## Crystals that contain gallium: densities

For 7 crystals that contain gallium, I give the densities below. These are calculated values, obtained with PET-OMAD-S as implemented in UPET. The mean atomic mass needs no calculation. It is fixed by the formula.

```
crystal       structure  density (g/cm³)  mean atomic mass (u)
AlGa2Bi2N5        I-4m2              7.6                    65
GaIn4Sb5            R3m              5.7                   114
ScGa2In3N6         P3m1              6.1                    51
GaInCu2S4         I-42m              4.7                    55
Ga3Sb2As           P3m1              5.5                    88
AlGaSbAs           P3m1              4.8                    73
AlGaIn2Sb3As         Pm              5.3                    96
```

There is no evident trend connecting the mean atomic mass with the density in these data. I find the highest density for AlGa2Bi2N5 (7.6 g/cm³) and the lowest for GaInCu2S4 (4.7 g/cm³). Averaged over the 3 crystals that contain arsenic, the density is 5.2 g/cm³, against 6.0 g/cm³ for the rest.